# Density of states near the Fermi level and work function of films with (110) faces

Data: density of states near the Fermi level and work function of 9 films with (110) faces, each value calculated in VASP 6.6.1 with PBEsol.

```
crystal        crystal structure                     film  DOS within 0.2 eV of the Fermi level (states/eV per atom)  work function (eV)
AlPt(110)                      –   9 Å, Al at the surface                                                      0.391               4.779
MnAu4(110)                  I4/m                    9.1 Å                                                      0.394               4.973
TiNb3C4(110)                   –  13 Å, Ti at the surface                                                      0.396               3.650
AlNi(110)                      –  10 Å, Al at the surface                                                      0.493               4.851
Ti3Nb2N5(110)             I4/mmm                    4.3 Å                                                      0.615               3.058
AlCuPtIr(110)                  –   8 Å, Pt at the surface                                                      0.646               5.239
Fe3Si(110)                 Fm-3m                    7.8 Å                                                      0.873               4.899
Rh(110)                        –  13 Å, Rh at the surface                                                      1.482               4.790
GdAg(110)              CsCl type                    7.7 Å                                                      2.253               3.206
```

In this table, the density of states near the Fermi level and the work function show no clear relation.